For 10 crystals of space group P-6m2 the formation energy, mean nearest-neighbour distance and density were computed with LDA, using GPAW, and the results are listed below. The mean atomic mass column comes from the chemical formula alone, not from the calculations.

```
crystal     formation energy (eV/atom)  mean nearest-neighbour distance (Å)  density (g/cm³)  mean atomic mass (u)
Ba2AgAuSb2                      -0.877                               2.9986              7.8                137.17
Hf3Ga3In2                       -0.261                               2.8466             10.5                121.78
Zr3Ga3In2                       -0.349                               2.8609              7.6                 89.06
TaNbC2                          -0.245                               2.2384             11.2                 74.47
MgCdSe2                         -0.820                               2.5927              4.9                 73.66
Ti3Ga3In2                       -0.264                               2.7421              7.1                 72.80
Al3Pt                           -0.388                               2.6330              7.5                 69.01
TiAlWC                          -0.425                               2.2511              8.7                 67.67
NbSnS4                          -0.716                               2.5131              4.9                 56.64
Mg2PCl                          -1.036                               2.5573              2.2                 28.76
```

TaNbC2 has the highest formation energy, at -0.245 eV/atom, while Mg2PCl has the lowest, at -1.036 eV/atom. Crystals with a higher formation energy tend to have a higher density as well, though this is a tendency rather than a strict rule. Ti3Ga3In2 goes against this. Its formation energy is higher than that of Ba2AgAuSb2 (-0.264 eV/atom against -0.877 eV/atom), yet its density is lower (7.1 g/cm³ against 7.8 g/cm³). A similar case is Zr3Ga3In2 against TiAlWC. The formation energy of Zr3Ga3In2 is higher (-0.349 eV/atom versus -0.425 eV/atom), but its density of 7.6 g/cm³ is lower than the 8.7 g/cm³ of TiAlWC. Going down the group in the series Ti3Ga3In2 -0.264 eV/atom, Zr3Ga3In2 -0.349 eV/atom, Hf3Ga3In2 -0.261 eV/atom, the formation energy does not change in one direction throughout.